# Films with (11-20) faces that contain nitrogen: mean nearest-neighbour distance, minimum direct gap and surface energy

The table below lists the mean nearest-neighbour distance, minimum direct gap and surface energy of 11 films with (11-20) faces that contain nitrogen, calculated with PBE in GPAW.

| crystal | crystal structure | film | mean nearest-neighbour distance (Å) | minimum direct gap (eV) | surface energy (J/m²) |
|---|---|---|---|---|---|
| Al2PN(11-20) | R3m | 7.0 Å | 1.9840 | 1.4 | 0.471 |
| B2PN(11-20) | R3m | 7.3 Å | 1.6364 | 0.8 | 0.481 |
| NaGeN(11-20) | P6_3mc | 6.2 Å | 2.0380 | 0.9 | 0.765 |
| YAlN2(11-20) | R3m | 3.4 Å | 1.8999 | 1.5 | 0.845 |
| MgGeN2(11-20) | P3m1 | 9.7 Å | 1.8779 | 0.7 | 1.038 |
| CaHfPN(11-20) | R3m | 5.3 Å | 2.2618 | 1.3 | 1.062 |
| YAl3N4(11-20) | P3m1 | 6.5 Å | 1.8903 | 2.2 | 1.149 |
| ZnGeN2(11-20) | P3m1 | 4.8 Å | 1.8603 | 0.5 | 1.209 |
| InN(11-20) | wurtzite | 7.1 Å | 2.1176 | 0.6 | 1.245 |
| InAlN2(11-20) | P3m1 | 10.0 Å | 1.9363 | 1.0 | 1.287 |
| BN(11-20) | wurtzite | 12.8 Å | 1.5267 | 4.3 | 2.183 |

Setting the surface energy beside the mean nearest-neighbour distance, we see no recognizable trend in the values of this table. Averaging over the 3 crystals that contain phosphorus, we obtain a surface energy of 0.671 J/m², whereas the rest of the table gives 1.215 J/m². The surface energy is highest for BN(11-20), where it reaches 2.183 J/m², and lowest for Al2PN(11-20), where it comes to 0.471 J/m².